For 7 crystals that contain oxygen I calculated the band gaps with PBE+D3, running the calculations in GPAW. The table lists the results. The structures used here had already been relaxed with PBEsol. The column with the mean atomic mass comes from the formulas, not from the calculations.

| crystal | structure | mean atomic mass (u) | band gap (eV) |
|---|---|---|---|
| TlAsO4 | I-4 | 57.2 | 1.746 |
| In2O3 | Pbcn | 55.5 | 0.929 |
| TeO2 | P4_32_12 | 53.2 | 2.876 |
| Mg2ZnCdO4 | P4/mmm | 36.3 | 0.235 |
| Li4GeSn3N4O4 | P1 | 36.0 | 1.954 |
| SiO2 | P4_12_12 | 20.0 | 6.003 |
| AlHO2 | Pnma | 15.0 | 6.050 |

The band gap is largest for AlHO2, at 6.050 eV, and smallest for Mg2ZnCdO4, at 0.235 eV. Crystals with a higher mean atomic mass mostly have a smaller band gap. TlAsO4 has a higher mean atomic mass than Mg2ZnCdO4 (57.2 u against 36.3 u), yet its band gap is larger (1.746 eV against 0.235 eV).